The following table gives calculated values of distance to the site's neighbours and substitution energy for 13 point defects in crystals that contain tin. The calculations were carried out in VASP at the PBE+D3(BJ) level.

| crystal | crystal structure | defect | mean distance to neighbours (Å) | substitution energy (eV) |
|---|---|---|---|---|
| TaSnSe4 | P-3m1 | Sb-doped, cell of 24 atoms | 2.724 | 1.29 |
| SnS2 | CdI2 type | Sb-doped, −1.2% biaxial strain in the (0001) plane, cell of 27 atoms | 2.616 | 1.07 |
| PtSnSe2S2 | Pm | Bi-doped, cell of 24 atoms | 2.890 | 1.17 |
| CuSnO2 | P4mm | Au-doped, cell of 32 atoms | 2.059 | 1.39 |
| SnO | P4/nmm | Ga-doped, cell of 32 atoms | 2.169 | 0.59 |
| Sn2SeS3 | P3m1 | Sb-doped, cell of 36 atoms | 2.644 | 0.94 |
| PtSnS4 | P-3m1 | Sb-doped, +2% biaxial strain in the (0001) plane, cell of 24 atoms | 2.640 | 1.01 |
| PtSn3Se8 | P2/m | Sb-doped, cell of 24 atoms | 2.776 | 0.72 |
| TiSnSe2S2 | P2/m | Al-doped, cell of 24 atoms | 2.472 | -1.08 |
| Sn5Se9S | P3m1 | Sb-doped, cell of 45 atoms | 2.953 | 1.52 |
| TiSn2Se6 | P-3m1 | Ga-doped, cell of 36 atoms | 2.612 | 0.28 |
| HfSnSe2S2 | Pm | La-doped, cell of 24 atoms | 3.004 | -0.05 |
| ZrSnS4 | P3m1 | N-doped, cell of 36 atoms | 2.202 | 2.95 |

The distance to the site's neighbours spans a range from 2.059 Å for Au-doped CuSnO2 up to 3.004 Å for La-doped HfSnSe2S2. Comparing the substitution energy with the distance to the site's neighbours, we find no consistent pattern in these data. For the 8 crystals that contain selenium, the mean distance to the site's neighbours is 2.759 Å, and for all other crystals in the table it is 2.337 Å.